Computed elastic constant C13, density and elastic constant C33 for crystals of space group R-3m that contain tin

Calculated values of elastic constant C13, density and elastic constant C33 for 16 crystals of space group R-3m that contain tin are given below. All runs used PET-OMat-S in UPET 0.3.1.

| crystal | C13 (GPa) | density (g/cm³) | C33 (GPa) |
|---|---|---|---|
| Ag3Pd3Sn2 | 59 | 10.153 | 117.1 |
| Rh4SnAs | 143 | 9.733 | 210.2 |
| PtSnO2 | 113 | 9.486 | 278.2 |
| Co3Cu3Sn2 | 83 | 9.135 | 206.3 |
| Mn2GaAg4Sn | 57 | 8.596 | 148.3 |
| Fe6CuSn4 | 61 | 8.335 | 194.2 |
| Ti2Fe4SnC | 93 | 7.656 | 314.6 |
| Cd4SnSe5 | 41 | 6.515 | 83.6 |
| Ge5SnN8 | 65 | 6.514 | 420.3 |
| PbSnS2 | 44 | 6.227 | 74.8 |
| Sn5Te4Se | 34 | 6.183 | 52.8 |
| Sn2TeSe | 38 | 6.103 | 51.0 |
| Li4InAgSn2 | 14 | 5.442 | 83.1 |
| CdSnS2 | 47 | 5.332 | 82.5 |
| PtSn3Se2S6 | 22 | 5.071 | 92.1 |
| SiSn | 33 | 4.416 | 97.6 |

The table showed a tendency for the density to be higher in crystals whose elastic constant C13 was higher. One case ran the other way: Ti2Fe4SnC, with the higher elastic constant C13 (93 GPa against 59 GPa for Ag3Pd3Sn2), had a density of 7.656 g/cm³, lower than the 10.153 g/cm³ of Ag3Pd3Sn2. The 3 crystals that contain sulfur had a mean density of 5.543 g/cm³. The others had a mean of 7.559 g/cm³. The highest density in the table was found for Ag3Pd3Sn2, at 10.153 g/cm³. The lowest density was that of SiSn, at 4.416 g/cm³.